# Crystals of space group F-43m and their entropy at 298 K, volume per atom and minimum optical phonon frequency

This table covers 10 crystals of space group F-43m. For each, it gives the entropy at 298 K, volume per atom and minimum optical phonon frequency. We calculated them with PBEsol in VASP.

```
crystal   entropy at 298 K (J/(K·mol of atoms))  volume per atom (Å³)  min. optical phonon at Γ (cm⁻¹)
Be5Pd                                     13.61                 8.784                              281
TiAlIrRu                                  25.31                13.749                              216
Li2AlPd                                   24.81                13.750                              205
TiAlCuPt                                  34.85                14.100                               95
Li2AuGe                                   31.25                14.503                              128
LiZnPtSn                                  37.25                15.637                              121
MgCuPdSn                                  40.59                16.114                               93
MgAgPdSn                                  42.84                17.492                               84
MoTeS                                     32.45                21.736                               85
Na2CdPb                                   46.72                24.829                               82
```

There is an inverse trend between the entropy at 298 K and the minimum optical phonon frequency. Crystals with a higher entropy at 298 K mostly show a lower minimum optical phonon frequency. An exception is LiZnPtSn. Its entropy at 298 K of 37.25 J/(K·mol of atoms) is higher than the 32.45 J/(K·mol of atoms) of MoTeS. Its minimum optical phonon frequency of 121 cm⁻¹ is higher than the 85 cm⁻¹ of MoTeS.